Listed below are 10 crystals of three elements with their elastic constant C13 and shear modulus, as computed with PET-OMat-S in UPET 0.3.1. The column of mean atomic mass depends only on the formula of each crystal, not on the calculations.

\begin{tabular}{lrrrr}
\hline
crystal & structure & C13 (GPa) & shear modulus (GPa) & mean atomic mass (u) \\
\hline
PdPtW6 & P4/mmm & 227 & 98.5 & 175.6 \\
GaTlTe2 & I4/mcm & 10 & 10.9 & 132.3 \\
YAuSe2 & P3m1 & 24 & 10.0 & 111.0 \\
Fe2Pd5Pt & P4/mmm & 125 & 68.3 & 104.9 \\
InAgSe2 & P3m1 & 26 & 11.7 & 95.2 \\
NbNiCu2 & F-43m & 168 & 26.0 & 69.7 \\
Mg7Te5Se2 & R3m & 23 & 12.3 & 69.0 \\
Fe2Co3Ni3 & P4mm & 138 & 86.2 & 58.1 \\
Fe2CoNi & I-4m2 & 131 & 41.7 & 57.3 \\
LaVN2 & P4/mmm & 107 & 71.5 & 54.5 \\
\hline
\end{tabular}

Crystals with a higher shear modulus generally have a higher elastic constant C13 as well. LaVN2 and NbNiCu2 are one exception. LaVN2 has the higher shear modulus of the two, 71.5 GPa compared with 26.0 GPa, while its elastic constant C13, 107 GPa, is lower than that of NbNiCu2, 168 GPa. Of the crystals listed, PdPtW6 has the highest elastic constant C13 (227 GPa) and GaTlTe2 the lowest (10 GPa). The mean elastic constant C13 is 24 GPa for the 3 crystals that contain selenium and 129 GPa for the rest.